# Crystals that contain iron: calculated transverse speed of sound, Poisson's ratio and volume per atom

Calculated values of transverse speed of sound, Poisson's ratio and volume per atom are given below for 14 crystals that contain iron. All were obtained with PET-OMat-S in UPET.

| crystal | structure | transverse speed of sound (km/s) | Poisson's ratio | volume per atom (Å³) |
|---|---|---|---|---|
| Fe2Co3Pt3 | P4mm | 2.506 | 0.254 | 13.01 |
| Nb4FeS8 | F-43m | 1.865 | 0.408 | 19.58 |
| FeAuSi2 | Pmn2_1 | 2.602 | 0.315 | 14.26 |
| FeNi3PdPt3 | P-4m2 | 2.325 | 0.323 | 13.42 |
| MnFeCo | P3m1 | 3.667 | 0.234 | 10.30 |
| VFeAs2 | P-3m1 | 2.784 | 0.309 | 14.93 |
| Mn3Fe2Ni4Pt3 | Pm | 2.938 | 0.183 | 12.01 |
| Fe2CoAu | Pmmm | 2.127 | 0.308 | 13.25 |
| Fe5CoNi4 | C2/m | 2.920 | 0.306 | 11.22 |
| Mn2Fe3Co3 | R-3m | 3.220 | 0.275 | 11.45 |
| Ga3Fe3Co4Ni2 | P-3m1 | 2.295 | 0.382 | 11.80 |
| Fe2Co3Ni2Pt | Pmmm | 2.919 | 0.284 | 11.70 |
| Y4MnFe3Si4 | P-4m2 | 3.023 | 0.254 | 17.88 |
| Mn2Fe | P-3m1 | 2.870 | 0.288 | 11.14 |

Of the crystals listed, Nb4FeS8 has the highest Poisson's ratio, at 0.408, and Mn3Fe2Ni4Pt3 the lowest, at 0.183. The Poisson's ratio and the transverse speed of sound tend to move in opposite directions, a higher Poisson's ratio usually being accompanied by a lower transverse speed of sound. The tendency does not hold for Fe5CoNi4 compared with Fe2Co3Pt3. With Poisson's ratio values of 0.306 and 0.254, their transverse speeds of sound are 2.920 km/s and 2.506 km/s, so the transverse speed of sound of Fe5CoNi4 is higher. Among the 5 crystals that contain manganese, the Poisson's ratio averages 0.247, against 0.321 among the others.